Crystals of three elements: band gaps

For 18 crystals of three elements we calculated the band gaps with GLLB-SC, using GPAW. The results are collected in the table below. The crystal structures used in these calculations had previously been relaxed with PBE+D3(BJ). Unlike the other columns, the mean atomic mass is obtained from the formula rather than from the calculations.

```json
[
  {"crystal": "YBiTe3", "structure": "R3m", "band gap (eV)": 1.5, "mean atomic mass (u)": 136.14},
  {"crystal": "HfPt2Se6", "structure": "C2/m", "band gap (eV)": 0.3, "mean atomic mass (u)": 115.83},
  {"crystal": "BiSbSe3", "structure": "R3m", "band gap (eV)": 0.3, "mean atomic mass (u)": 113.53},
  {"crystal": "MoTeSe", "structure": "P-3m1", "band gap (eV)": 0.6, "mean atomic mass (u)": 100.84},
  {"crystal": "WMoSe4", "structure": "C2/m", "band gap (eV)": 1.3, "mean atomic mass (u)": 99.28},
  {"crystal": "HfSeS", "structure": "P3m1", "band gap (eV)": 1.3, "mean atomic mass (u)": 96.51},
  {"crystal": "Mo2TeSe3", "structure": "P-3m1", "band gap (eV)": 0.7, "mean atomic mass (u)": 92.74},
  {"crystal": "Ca4AsI5", "structure": "I4/mmm", "band gap (eV)": 3.9, "mean atomic mass (u)": 86.97},
  {"crystal": "WMoS4", "structure": "Pm", "band gap (eV)": 1.3, "mean atomic mass (u)": 68.01},
  {"crystal": "ZrHfS4", "structure": "C2/m", "band gap (eV)": 1.7, "mean atomic mass (u)": 66.33},
  {"crystal": "As4Se3S3", "structure": "Cm", "band gap (eV)": 1.3, "mean atomic mass (u)": 63.28},
  {"crystal": "Mo2SeS3", "structure": "C2/m", "band gap (eV)": 1.1, "mean atomic mass (u)": 61.18},
  {"crystal": "BaSnF4", "structure": "P4/nmm", "band gap (eV)": 5.7, "mean atomic mass (u)": 55.34},
  {"crystal": "CaPbF4", "structure": "P4/nmm", "band gap (eV)": 6.9, "mean atomic mass (u)": 53.88},
  {"crystal": "ZrNCl", "structure": "Pmmn", "band gap (eV)": 3.5, "mean atomic mass (u)": 46.89},
  {"crystal": "CaSnF4", "structure": "P4/nmm", "band gap (eV)": 5.6, "mean atomic mass (u)": 39.13},
  {"crystal": "AlOF", "structure": "Pmmn", "band gap (eV)": 9.5, "mean atomic mass (u)": 20.66},
  {"crystal": "AlBN2", "structure": "P-6m2", "band gap (eV)": 5.1, "mean atomic mass (u)": 16.45}
]
```

Of the crystals in the table, 4 contain fluorine. Their mean band gap is 6.9 eV, whereas the remaining crystals average 1.7 eV. In general, the mean atomic mass tends to be lower where the band gap is larger. YBiTe3 and Mo2TeSe3 depart from this pattern: with 1.5 eV against 0.7 eV, YBiTe3 has the larger band gap, yet its mean atomic mass of 136.14 u is higher than the 92.74 u found for Mo2TeSe3. Ca4AsI5 and Mo2SeS3 likewise run against the trend, since Ca4AsI5 has the larger band gap (3.9 eV against 1.1 eV) but a higher mean atomic mass (86.97 u against 61.18 u).